The table below lists the electron affinity and minimum direct gap of 11 films with (110) faces, as calculated with WC in GPAW 26.7.0. These calculations start from structures relaxed with a different method, r2SCAN.

\begin{tabular}{lrrrr}
\hline
crystal & crystal structure & film & electron affinity (eV) & minimum direct gap (eV) \\
\hline
TiSnS4(110) & Imma & 10.0 Å & 5.400 & 0.849 \\
BeSiAs2(110) & I-42d & 15.1 Å & 4.774 & 1.042 \\
ZnSnAs2(110) & I-42d & 10.3 Å & 4.567 & 0.408 \\
Al4CO4(110) & Cmc2\_1 & 9.6 Å & 3.957 & 0.247 \\
AgInTe2(110) & I-42d & 4.5 Å & 3.838 & 1.657 \\
ZrSiO4(110) & I4\_1/amd & 9.4 Å & 3.607 & 4.331 \\
Mg2Si(110) & antifluorite & 4.5 Å & 3.222 & 0.587 \\
Si(110) & Ia-3 & 4.7 Å, H-capped & 3.001 & 2.104 \\
BeS(110) & zinc blende & 10.3 Å & 1.988 & 4.721 \\
LiSi2N3(110) & Cmc2\_1 & 9.2 Å & 1.797 & 3.886 \\
CsTlICl(110) & P4mm & 6.8 Å & 1.588 & 3.424 \\
\hline
\end{tabular}

Of the crystals listed, TiSnS4(110) has the largest electron affinity, 5.400 eV, and CsTlICl(110) has the smallest electron affinity, 1.588 eV. In general, the minimum direct gap is smaller where the electron affinity is larger. A counterexample is TiSnS4(110), whose electron affinity (5.400 eV) is larger than that of Al4CO4(110) (3.957 eV) but whose minimum direct gap (0.849 eV) is larger than the value for Al4CO4(110) (0.247 eV). BeSiAs2(110) and Mg2Si(110) likewise depart from the tendency. The electron affinity of BeSiAs2(110) is larger (4.774 eV versus 3.222 eV), but its minimum direct gap of 1.042 eV is larger than the 0.587 eV obtained for Mg2Si(110).